The table lists the shear modulus and mean nearest-neighbour distance of 13 crystals that contain selenium, calculated with SevenNet-l3i5+D3(BJ) in SevenNet.

```
crystal	shear modulus (GPa)	mean nearest-neighbour distance (Å)
Ge3SnSe4S4 (P1)	8	2.31
GaIn3Se3S (Pm)	12	2.53
ZnHgTeSe (R3m)	14	2.56
ZnCdSe2 (P3m1)	14	2.51
MoTeSe (P-6m2)	16	2.63
WMo3Te2Se6 (Pm)	18	2.56
NaBiSe2 (R-3m)	19	2.95
NaSbSe2 (R-3m)	20	2.90
WMo3Te2SeS5 (Pm)	20	2.46
Zr2Se3S (P3m1)	22	2.65
NaAsSe2 (R-3m)	23	2.78
Sr4Se3S (Pm-3m)	24	3.08
Sr4SeS3 (Pm-3m)	27	3.03
```

- As a tendency, the shear modulus is higher in those crystals whose mean nearest-neighbour distance is larger.
- The tendency does not hold for ZnHgTeSe and WMo3Te2SeS5. Although ZnHgTeSe has a larger mean nearest-neighbour distance (2.56 Å, compared with 2.46 Å), its shear modulus is lower: 14 GPa against 20 GPa.
- The highest shear modulus in the table belongs to Sr4SeS3, the lowest shear modulus to Ge3SnSe4S4.